The mean nearest-neighbour distances of crystals with the rock-salt structure that contain phosphorus

The table below lists the mean nearest-neighbour distances of 6 crystals with the rock-salt structure that contain phosphorus, calculated with TPSS in VASP 6.6.1. It should be kept in mind that the mean atomic mass follows from the formula and is therefore not an outcome of the calculations.

| crystal | mean nearest-neighbour distance (Å) | mean atomic mass (u) |
|---|---|---|
| ScP | 2.656 | 38 |
| TiP | 2.488 | 39 |
| GaP | 2.567 | 50 |
| YP | 2.836 | 60 |
| LaP | 3.026 | 85 |
| ErP | 2.802 | 99 |

On the whole, the mean atomic mass is higher where the mean nearest-neighbour distance is larger. The tendency does not hold for ScP and TiP. The mean nearest-neighbour distance is 2.656 Å for ScP and 2.488 Å for TiP, but the mean atomic mass of ScP, 38 u, is lower than the 39 u of TiP.